We computed the mean nearest-neighbour distance, formation energy and band gap of 9 crystals that contain arsenic with r2SCAN in the unnamed code. The values are listed below.

\begin{tabular}{lrrr}
\hline
crystal & mean nearest-neighbour distance (Å) & formation energy (eV/atom) & band gap (eV) \\
\hline
Ga2AsP (Cm) & 2.384 & -0.4872 & 1.60 \\
ZnSnAsP (R3m) & 2.463 & -0.2314 & 0.24 \\
Al2GaIn2As5 (R3m) & 2.489 & -0.4740 & 0.63 \\
Al2GaSb2As (P3m1) & 2.561 & -0.3411 & 0.62 \\
WSiAs (P4/nmm) & 2.565 & -0.0505 & 0.00 \\
GaIn4As5 (Cm) & 2.570 & -0.3944 & 0.16 \\
In3AsP2 (P3m1) & 2.571 & -0.3753 & 0.61 \\
Ca3Ag3AsP2 (P-62m) & 2.776 & -0.8873 & 0.00 \\
CsCd4As3 (R-3m) & 2.813 & -0.3573 & 0.00 \\
\hline
\end{tabular}

Looking down the table, one sees that the mean nearest-neighbour distance mostly runs opposite to the band gap: crystals with a larger band gap usually have a smaller mean nearest-neighbour distance. The trend does not hold for Al2GaSb2As and ZnSnAsP. Although Al2GaSb2As has the larger band gap of the two (0.62 eV against 0.24 eV), its mean nearest-neighbour distance is larger than that of ZnSnAsP (2.561 Å against 2.463 Å). The 4 crystals that contain gallium have a mean band gap of 0.75 eV, compared with 0.17 eV for the remaining crystals.